For 7 crystals of space group I4_1/amd, the table shows the band gaps. These were obtained from revPBE calculations in GPAW 26.7.0. These calculations start from structures relaxed with PBE. The mean atomic mass in the table was not calculated. It is taken from the formula.

```
crystal  band gap (eV)  mean atomic mass (u)
GaAlN2            1.99                 31.18
YAlN2             1.20                 35.98
LiAg              0.00                 57.41
Mo2P              0.00                 74.29
ZrTiO4            3.42                 33.85
VPbO4             0.00                 53.69
LuAlN2            1.14                 57.49
```

Crystals with a higher mean atomic mass mostly have a smaller band gap. There are exceptions. LuAlN2 does not fit the pattern when set beside VPbO4. Its mean atomic mass is higher (57.49 u against 53.69 u). Its band gap is larger (1.14 eV against 0.00 eV).